The density of states near the Fermi level and volume per atom of crystals that contain titanium

For 8 crystals that contain titanium, we collect here the density of states near the Fermi level and volume per atom as calculated with PBEsol using Quantum ESPRESSO.

| crystal | DOS within 0.2 eV of the Fermi level (states/eV per atom) | volume per atom (Å³) |
|---|---|---|
| MgTi (WC type) | 1.1 | 18.55 |
| Ti2CN (P-3m1) | 0.4 | 9.65 |
| Ti2Ga (P6_3/mmc) | 1.2 | 15.58 |
| TiAu4 (I4/m) | 0.7 | 16.48 |
| Ti5Si3Ge2 (P2/m) | 0.6 | 14.55 |
| TiNbSe4 (R-3m) | 0.8 | 18.83 |
| TiMoN2 (P4/mmm) | 0.6 | 9.57 |
| TiAl2Pd3 (P-3m1) | 0.4 | 14.52 |

There is a general trend for the volume per atom to be larger where the density of states near the Fermi level is higher. Not every crystal follows this pattern. Compare Ti2Ga and TiNbSe4, whose density of states near the Fermi level values are 1.2 states/eV per atom and 0.8 states/eV per atom, respectively. Although the density of states near the Fermi level of Ti2Ga is higher, its volume per atom (15.58 Å³) is smaller than that of TiNbSe4 (18.83 Å³). The tendency fails for TiMoN2 and TiAl2Pd3 too. Here TiMoN2 is the one with the higher density of states near the Fermi level, 0.6 states/eV per atom as opposed to 0.4 states/eV per atom, while its volume per atom is smaller than that of TiAl2Pd3 (9.57 Å³ and 14.52 Å³).